**Effective hole mass, band gap and density for crystals that contain silver**

The effective hole mass, band gap and density given here for 15 crystals that contain silver come from GFN1-xTB calculations in tblite.

```
crystal        structure  hole mass (mₑ)  band gap (eV)  density (g/cm³)
CuAg3Br4           P-43m             2.6            2.3             4.95
Cu3AgBr4           P-43m             2.3            2.1             4.92
NaAg3Cl4           P-43m             2.1            3.2             3.78
AgBr         zinc blende             1.1            2.6             4.93
Ag2HgI4            P-42m             1.0            3.2             5.70
Ag3BrCl2            Immm             1.0            1.7             5.75
CdAg2I4            I-42m             0.9            2.7             5.23
Cd2Cu3AgI8            C2             0.9            2.6             5.32
NaLiAg6I8          F-43m             0.7            2.9             4.92
CuAg3I4            P-43m             0.7            2.7             5.42
LiAg3Br2Cl2         P4mm             0.6            1.5             5.20
AgI          zinc blende             0.6            2.7             5.42
Ag2ICl              R-3m             0.5            1.5             6.23
Ag2IBr              C2/m             0.5            1.7             6.48
NaAg4I5             C2/m             0.5            2.0             6.19
```

Where the effective hole mass is larger, the density is mostly lower. Against this, Ag3BrCl2 has a larger effective hole mass than LiAg3Br2Cl2 (1.0 mₑ against 0.6 mₑ) but a higher density (5.75 g/cm³ against 5.20 g/cm³). Another exception concerns Ag2HgI4, whose effective hole mass of 1.0 mₑ is larger than the 0.7 mₑ of NaLiAg6I8, but whose density of 5.70 g/cm³ is higher than the 4.92 g/cm³ of NaLiAg6I8.